# Films with (10-10) faces compared by minimum direct gap and ionisation energy

The table below lists the minimum direct gap and ionisation energy of 16 films with (10-10) faces, all calculated with HSE06 in VASP 6.6.1. Each crystal structure was first relaxed with PBEsol, and the calculations started from these geometries.

```
crystal                crystal structure                     film  minimum direct gap (eV)  ionisation energy (eV)
Na3Bi(10-10)                    P6_3/mmc                    4.7 Å                     0.60                    3.01
Li3P(10-10)                     P6_3/mmc                   14.6 Å                     0.91                    4.17
InN(10-10)                      wurtzite                    9.2 Å                     1.03                    5.68
InAs(10-10)                     wurtzite                   14.9 Å                     1.05                    5.21
InSb(10-10)                     wurtzite                   12.0 Å                     1.20                    4.88
LiSbTe2(10-10)                     P-3m1                   14.8 Å                     1.33                    5.16
SiGe3(10-10)                      P6_3mc         10.3 Å, H-capped                     1.54                    4.84
ZnHgSe2(10-10)                    P6_3mc                    3.6 Å                     1.87                    5.85
Ge3Sn(10-10)                       P-3m1          3.6 Å, H-capped                     1.91                    5.16
Cd4Se3S(10-10)                         –   15 Å, S at the surface                     2.08                    6.37
CdSe(10-10)                            –  11 Å, Se at the surface                     2.08                    6.21
Al4As3P(10-10)                         –   14 Å, P at the surface                     2.44                    5.94
SnC(10-10)                      wurtzite         12.3 Å, H-capped                     2.63                    4.96
ZnBe3Cd2Te3Se3(10-10)               P31m                    6.1 Å                     2.98                    6.15
SiC(10-10)                        P6_3mc          8.0 Å, H-capped                     3.77                    5.67
Al2S3(10-10)                        R-3c                    5.2 Å                     4.08                    7.37
```

The minimum direct gap is largest for Al2S3(10-10), at 4.08 eV, and smallest for Na3Bi(10-10), at 0.60 eV. Crystals with a higher ionisation energy mostly have a larger minimum direct gap as well, although this is a tendency rather than a strict rule. InN(10-10) and SnC(10-10) go against this. The ionisation energy is higher for InN(10-10) (5.68 eV) than for SnC(10-10) (4.96 eV), whereas the minimum direct gap of InN(10-10), 1.03 eV, is smaller than that of SnC(10-10), 2.63 eV.